Table of volumes per atom for crystals that contain nitrogen

The table below gives the volumes per atom of 10 crystals that contain nitrogen, which I calculated with PBEsol in VASP. I did not calculate the mean atomic mass. It follows from the chemical formula.

```
crystal	structure	volume per atom (Å³)	mean atomic mass (u)
LiMgN	P4_2/mmc	10.301	15.1
BSi2N	Pmm2	10.877	20.2
ScN	rock salt	11.184	29.5
AlMoN2	P3m1	11.054	37.7
ZrMo5N6	C2/m	10.145	54.6
GaSbPN	P3m1	17.271	59.1
TaNb2N3	P-62m	10.586	68.1
GaInSbN	Pm	21.811	80.1
W4SN	I-4m2	13.613	130.2
Tl6I3N	Fm-3m	39.204	162.1
```

Crystals with a larger volume per atom mostly have a higher mean atomic mass as well. The tendency does not hold for BSi2N and ZrMo5N6. Although BSi2N has the larger volume per atom, 10.877 Å³ compared with 10.145 Å³, its mean atomic mass of 20.2 u is lower than the 54.6 u of ZrMo5N6. There is a further exception in my results. For ScN I obtain a volume per atom of 11.184 Å³ and a mean atomic mass of 29.5 u, whereas for TaNb2N3 the values are 10.586 Å³ and 68.1 u. So ScN has the larger volume per atom, yet its mean atomic mass is lower than that of TaNb2N3. Of all entries, Tl6I3N shows the largest volume per atom (39.204 Å³) and ZrMo5N6 the smallest (10.145 Å³).